This table collects calculated transverse speed of sound, entropy at 298 K, Young's modulus and density for 6 crystals of three elements. The method throughout is PBEsol, and the program is Quantum ESPRESSO 7.5.

```
crystal	transverse speed of sound (km/s)	entropy at 298 K (J/(K·mol of atoms))	Young's modulus (GPa)	density (g/cm³)
GaInN2 (I-42d)	3.35	20	194.6	6.67
ZnCdO2 (P-4m2)	1.97	26	68.8	6.30
ScZrN2 (P4/mmm)	5.49	16	433.1	5.96
AlIn3P4 (P-43m)	2.86	29	90.3	4.29
Mg2TeSe (Cm)	1.86	37	33.9	3.58
Na3LiTe2 (Pn-3m)	1.84	40	26.8	3.08
```

As a rule, crystals with a higher density have a lower entropy at 298 K, though the tendency is not strict. One exception is GaInN2. Its density is higher than that of ScZrN2 (6.67 g/cm³ against 5.96 g/cm³), yet its entropy at 298 K is higher (20 J/(K·mol of atoms) against 16 J/(K·mol of atoms)). The density ranges from 3.08 g/cm³ for Na3LiTe2 to 6.67 g/cm³ for GaInN2.